**Computed change in volume per atom, maximum gap near the Fermi level and substitution energy of germanium-doped crystals**

In this experiment 16 germanium-doped crystals were calculated with r2SCAN in VASP 6.6.1, and their change in volume per atom, maximum gap near the Fermi level and substitution energy are set out below.

| crystal | crystal structure | defect | change in volume (%) | max. gap near the Fermi level (eV) | substitution energy (eV) |
|---|---|---|---|---|---|
| LiBC | P6_3/mmc | Ge-doped, cell of 54 atoms | 3.5 | 1.0 | 4.3 |
| B2PN | R3m | Ge-doped, cell of 28 atoms | 0.8 | 0.3 | 2.8 |
| Cu2ZnSnSe4 | I-4 | Ge-doped, cell of 32 atoms | -1.4 | 0.3 | 0.3 |
| In2O3 | R-3c | Ge-doped, cell of 30 atoms | -1.3 | 1.4 | 1.4 |
| CaLaAlO4 | I4mm | Ge-doped, cell of 35 atoms | 0.6 | 3.4 | 6.1 |
| AlN | wurtzite | Ge-doped, cell of 36 atoms | 1.7 | 3.4 | 5.5 |
| InN | zinc blende | Ge-doped, cell of 32 atoms | 4.1 | 0.2 | 3.0 |
| TlS | I4/mcm | Ge-doped, cell of 32 atoms | -0.7 | 0.5 | -0.2 |
| AlIn2N3 | P3m1 | Ge-doped, cell of 24 atoms | 1.4 | 0.3 | 3.3 |
| Al2GaSb3 | I-4m2 | Ge-doped, cell of 30 atoms | -1.5 | 1.0 | 1.0 |
| Ga2Te5 | I4/m | Ge-doped, cell of 28 atoms | -0.1 | 0.6 | 1.4 |
| SrSnO3 | Imma | Ge-doped, cell of 30 atoms | -2.7 | 2.3 | 0.4 |
| ScAlO3 | R32 | Ge-doped, cell of 40 atoms | 1.6 | 3.0 | 5.9 |
| Mg2InAgTe4 | I-42m | Ge-doped, cell of 32 atoms | -0.5 | 0.6 | 1.7 |
| AlGa2InP4 | P-42m | Ge-doped, cell of 32 atoms | 1.0 | 1.2 | 1.9 |
| CuBS2 | I-42d | Ge-doped, cell of 32 atoms | 4.9 | 1.0 | 2.1 |

The largest change in volume per atom belongs to Ge-doped CuBS2 (4.9 %) and the smallest to Ge-doped SrSnO3 (-2.7 %). On the whole, the substitution energy is higher where the change in volume per atom is larger.

The tendency fails for Ge-doped CuBS2 relative to Ge-doped CaLaAlO4: the change in volume per atom is larger for Ge-doped CuBS2 (4.9 %, as against 0.6 %), whereas the substitution energy is lower (2.1 eV, as against 6.1 eV). Averaged over the 3 crystals that contain boron, the change in volume per atom is 3.1 %, against 0.2 % for the others. The defects are neutral, and their energies refer to atoms exchanged with the pure elements.